## Calculated Debye temperature and maximum zone-centre phonon frequency without LO shift of crystals that contain niobium

The following table gives the calculated Debye temperature and maximum zone-centre phonon frequency without LO shift of 10 crystals that contain niobium. The calculations were carried out with PBEsol in the unnamed code.

```
crystal,structure,elastic Debye temperature (K),"max. phonon at Γ, no LO shift (cm⁻¹)"
TaNbW2,F-43m,292,236.6
NbW,Cmmm,331,234.7
Nb3Co2Cu,P4/mmm,342,240.1
Nb2VRe,P2/m,366,283.5
TaNbRuW,F-43m,380,245.9
NbCuRhRu,P4mm,402,238.3
ZrTa2NbSi2,Fmm2,450,418.4
TaNbP2,Pc,486,413.9
Hf3NbN4,Cmmm,542,552.6
HfNb5N6,P-6m2,695,659.7
```

The maximum zone-centre phonon frequency without LO shift ranges from 234.7 cm⁻¹ for NbW to 659.7 cm⁻¹ for HfNb5N6. Crystals with a higher maximum zone-centre phonon frequency without LO shift tend to have a higher Debye temperature as well. Comparison of Nb2VRe with NbCuRhRu shows a departure from this pattern. The maximum zone-centre phonon frequency without LO shift of Nb2VRe is higher (283.5 cm⁻¹ compared with 238.3 cm⁻¹), whereas its Debye temperature is lower (366 K compared with 402 K). The 3 crystals that contain tungsten have a mean maximum zone-centre phonon frequency without LO shift of 239.1 cm⁻¹, while the mean for the remaining crystals is 400.9 cm⁻¹.